# Calculated minimum optical phonon frequency, Young's modulus, elastic constant C33 and formation energy for crystals that contain ruthenium

Below are minimum optical phonon frequency, Young's modulus, elastic constant C33 and formation energy of 11 crystals that contain ruthenium. All values come from SevenNet-0 calculations in SevenNet 0.13.0.

```
crystal             min. optical phonon at Γ (cm⁻¹)  Young's modulus (GPa)  C33 (GPa)  formation energy (eV/atom)
Ni2Ru3 (P4/mmm)                               -39.8                  118.5        298                      0.1313
NbCo2Ru (P4/mmm)                               90.3                  155.3        250                     -0.1114
Al5Ni3CuRu (P4mm)                              54.5                   87.8        167                     -0.6181
SrRu2PbO6 (P4/mmm)                           -120.0                  108.8        187                     -1.3542
Zr3Ni2RuSi3 (P3m1)                             72.6                   68.4        157                     -0.5093
AgRh2Ru (P3m1)                                 50.7                  122.1        285                      0.2289
Sr3ZrRuO7 (I4mm)                               33.0                  152.6        227                     -2.5487
Al4Ni2RhRu (R-3m)                              93.3                  105.6        269                     -0.8134
Au4Ru (R-3m)                                   20.0                   67.0        134                      0.2231
Ta3RuO8 (R-3)                                 -74.2                  185.8        374                     -2.2401
Ta4CoRu (P4/mmm)                               51.5                   43.2        239                      0.0979
```

Crystals with a higher Young's modulus mostly have a higher elastic constant C33. One exception is NbCo2Ru compared with Ni2Ru3: its Young's modulus is higher (155.3 GPa against 118.5 GPa), but its elastic constant C33 is lower (250 GPa against 298 GPa). Likewise, Al5Ni3CuRu combines a higher Young's modulus than Ta4CoRu (87.8 GPa versus 43.2 GPa) with a lower elastic constant C33 (167 GPa versus 239 GPa). Of the crystals listed, 3 contain oxygen. Their mean Young's modulus is 149.1 GPa, compared with 96.0 GPa for the others. Of the crystals listed, Ta3RuO8 has the highest Young's modulus (185.8 GPa) and Ta4CoRu the lowest Young's modulus (43.2 GPa). Negative frequencies in the table denote imaginary modes, so the structure is not stable in this form.